Using MACE-MPA-0 in MACE, we calculated the lattice parameter a, formation energy and density of 11 crystals of space group P3 that contain nitrogen, and the results are collected in the table below. The figure for mean atomic mass is no product of the calculations: the formula fixes it.

| crystal | a (Å) | formation energy (eV/atom) | density (g/cm³) | mean atomic mass (u) |
|---|---|---|---|---|
| Ta2NbN3 | 5.131 | -1.017 | 12.202 | 82.80 |
| Ta4NbVN6 | 5.084 | -0.969 | 12.066 | 79.31 |
| Sc2AlGa3PN5 | 5.894 | -0.951 | 4.362 | 35.59 |
| Sc3Al3Ga2B4N12 | 5.253 | -0.941 | 3.962 | 23.61 |
| Ta2Nb3VN6 | 5.113 | -0.931 | 9.653 | 64.63 |
| Hf3WMo2N6 | 5.167 | -0.865 | 11.944 | 82.94 |
| Ta2MoN3 | 5.064 | -0.793 | 12.435 | 83.31 |
| ZrHf2W3N6 | 5.154 | -0.793 | 12.983 | 90.31 |
| Ta2WN3 | 5.069 | -0.785 | 14.755 | 97.96 |
| Zr2HfW3N6 | 5.169 | -0.781 | 11.848 | 83.04 |
| Ta2RuN3 | 5.103 | -0.629 | 12.708 | 84.17 |

The lattice parameter a and the density pull in opposite directions for most of these crystals, a larger lattice parameter a generally coming with a lower density. The comparison of ZrHf2W3N6 with Ta4NbVN6 goes against the trend. With 5.154 Å to 5.084 Å, ZrHf2W3N6 has the larger lattice parameter a, but with 12.983 g/cm³ to 12.066 g/cm³, its density is the higher of the two. Hf3WMo2N6 and Ta2Nb3VN6 break the pattern too: Hf3WMo2N6 has the larger lattice parameter a (5.167 Å against 5.113 Å), yet its density, at 11.944 g/cm³, is higher than that of Ta2Nb3VN6 (9.653 g/cm³). No crystal in the table has a lattice parameter a above that of Sc2AlGa3PN5, which comes to 5.894 Å, and none falls below that of Ta2MoN3, at 5.064 Å. Averaged over the 6 crystals that contain tantalum, the lattice parameter a is 5.094 Å. For the others, it is 5.327 Å.